For 9 crystals that contain boron, the volumes per atom were calculated with MACE-MPA-0 using MACE, and the results are collected below. Unlike the other columns, the mean atomic mass is not computed but simply read off from the formula.

```json
[
  {"crystal": "B2O3", "structure": "Cmc2_1", "mean atomic mass (u)": 13.92, "volume per atom (Å³)": 7.582},
  {"crystal": "AlB5N6", "structure": "Cm", "mean atomic mass (u)": 13.76, "volume per atom (Å³)": 6.609},
  {"crystal": "GaB5As6", "structure": "Pmm2", "mean atomic mass (u)": 47.78, "volume per atom (Å³)": 15.057},
  {"crystal": "LiAgSi2B2", "structure": "P-3m1", "mean atomic mass (u)": 32.10, "volume per atom (Å³)": 13.390},
  {"crystal": "InBP2", "structure": "P-4m2", "mean atomic mass (u)": 46.89, "volume per atom (Å³)": 17.994},
  {"crystal": "NbAlB4", "structure": "Pmmm", "mean atomic mass (u)": 27.19, "volume per atom (Å³)": 8.912},
  {"crystal": "Ga3BP3N", "structure": "Cm", "mean atomic mass (u)": 40.86, "volume per atom (Å³)": 16.290},
  {"crystal": "Al3BAs2P2", "structure": "Pmm2", "mean atomic mass (u)": 37.94, "volume per atom (Å³)": 19.673},
  {"crystal": "CrFeB2", "structure": "Pmc2_1", "mean atomic mass (u)": 32.37, "volume per atom (Å³)": 8.079}
]
```

Al3BAs2P2 has the largest volume per atom in the table, at 19.673 Å³, and AlB5N6 the smallest, at 6.609 Å³. The mean atomic mass mostly rises along with the volume per atom. Al3BAs2P2 does not fit this tendency. Its volume per atom is larger than that of GaB5As6 (19.673 Å³ against 15.057 Å³), yet its mean atomic mass is lower (37.94 u against 47.78 u). Averaged over the 3 crystals that contain phosphorus, the volume per atom is 17.986 Å³. For the rest it is 9.938 Å³.